We calculated the formation energy and density of states near the Fermi level of 10 crystals of space group P4/mmm with PBEsol, using VASP. The results are shown in the table below.

| crystal | formation energy (eV/atom) | DOS within 0.2 eV of the Fermi level (states/eV per atom) |
|---|---|---|
| La6ZnInC2 | -0.18 | 1.02 |
| Al4NiCu2Pt | -0.52 | 0.23 |
| SrSn2PbSe6 | -0.38 | 0.42 |
| SbAs | 0.17 | 0.47 |
| WMo2 | -0.01 | 0.54 |
| Cs2InCuBr6 | -1.22 | 0.15 |
| RbVO2 | -0.59 | 0.97 |
| Co2Ag | 1.21 | 1.76 |
| LaLuGa2S6 | -0.92 | 0.25 |
| HgPbSe2 | -0.29 | 0.27 |

In this table, a higher density of states near the Fermi level mostly comes with a higher formation energy. We should read this as a tendency, since not every pair of crystals follows it. We can see an exception when we compare RbVO2 with HgPbSe2. RbVO2 has the higher density of states near the Fermi level (0.97 states/eV per atom against 0.27 states/eV per atom), and yet its formation energy of -0.59 eV/atom is lower than the -0.29 eV/atom of HgPbSe2. We find another exception in La6ZnInC2 and SbAs. Although the density of states near the Fermi level is higher for La6ZnInC2 (1.02 states/eV per atom) than for SbAs (0.47 states/eV per atom), the formation energy of La6ZnInC2, -0.18 eV/atom, is lower than that of SbAs, which is 0.17 eV/atom. The crystal with the highest formation energy is Co2Ag (1.21 eV/atom), and the one with the lowest formation energy is Cs2InCuBr6 (-1.22 eV/atom).